We report the change in volume per atom and distance to the site's neighbours of 14 point defects in crystals that contain silicon. Each value was calculated with LDA, as implemented in SIESTA 5.4.2.

```
crystal     crystal structure                      defect  change in volume (%)  mean distance to neighbours (Å)
SiGe2C                    R3m                       25% S                 9.260                             2.18
CoSi                    P2_13                    12.5% Al                 4.271                             2.54
Si3N4                  P6_3/m                     6.25% C                 1.432                             1.81
Si3Sn                   P-4m2                      25% Bi                 1.246                             2.67
Si2SnC3                  P3m1   B-doped, cell of 24 atoms                 0.932                             2.06
Ca2Cd6SiGe               P4mm                    8.33% In                 0.759                             2.92
Si4Sn                    C2/m                      25% Bi                 0.657                             2.68
Si4Ge7Sn                 P3m1                       25% P                -0.177                             2.48
Si                    diamond                     6.25% P                -1.371                             2.35
NiSi2                fluorite  Fe-doped, cell of 24 atoms                -1.507                             2.27
Si5Ge4Sn3                P3m1                    11.1% Ga                -1.523                             2.43
SiGeN2O                  P2_1                       25% B                -3.428                             1.54
SiSn                     R-3m                      25% Al                -5.442                             2.59
ZnSiN2                    R3m                       25% B                -5.487                             1.46
```

Ordering the crystals by distance to the site's neighbours does not produce a recognizable trend in the change in volume per atom. SiGe2C with 25% S has the largest change in volume per atom in the table, and ZnSiN2 with 25% B has the smallest change in volume per atom.